**The substitution energy, distance to the site's neighbours and change in volume per atom of vanadium-doped crystals**

This table collects 13 vanadium-doped crystals together with their substitution energy, distance to the site's neighbours and change in volume per atom. The values come from calculations with r2SCAN, run in the unnamed plane-wave code.

| crystal | crystal structure | defect | substitution energy (eV) | mean distance to neighbours (Å) | change in volume (%) |
|---|---|---|---|---|---|
| Ti2Rh | I4/mmm | V-doped, cell of 27 atoms | 0.542 | 2.867 | -0.798 |
| HfTa2C3 | Immm | V-doped, cell of 30 atoms | 0.815 | 2.228 | -0.932 |
| TiB2 | P6/mmm | V-doped, cell of 24 atoms | 1.080 | 2.354 | -1.191 |
| Cr23C6 | Fm-3m | V-doped, cell of 29 atoms | -0.582 | 2.558 | 0.447 |
| TiNb3N4 | Imm2 | V-doped, cell of 32 atoms | 0.736 | 2.175 | -0.614 |
| TiAl | C2/m | V-doped, cell of 36 atoms | 0.595 | 2.811 | -0.696 |
| Al5Mo | P6_322 | V-doped, cell of 36 atoms | 0.492 | 2.759 | -0.233 |
| GaMo2C | P6_3/mmc | V-doped, cell of 32 atoms | -0.989 | 2.022 | -0.715 |
| CoSi | P2_13 | V-doped, cell of 32 atoms | 1.202 | 2.560 | 2.077 |
| W2B | I4/mcm | V-doped, cell of 24 atoms | -0.810 | 2.734 | -0.869 |
| NbIr | P4/mmm | V-doped, cell of 32 atoms | 0.074 | 2.755 | -0.735 |
| TaW2Si6 | C2/m | V-doped, cell of 45 atoms | -0.010 | 2.595 | -0.849 |
| ZrTiO4 | C2/m | V-doped, cell of 36 atoms | 2.245 | 1.922 | -0.283 |

Knowing the substitution energy of a crystal here does not tell you much about its change in volume per atom. Of all the crystals in the table, V-doped CoSi has the largest change in volume per atom, 2.077 %, and V-doped TiB2 has the smallest, -1.191 %.

The defects are neutral. Their energies assume that atoms are exchanged with the pure elements.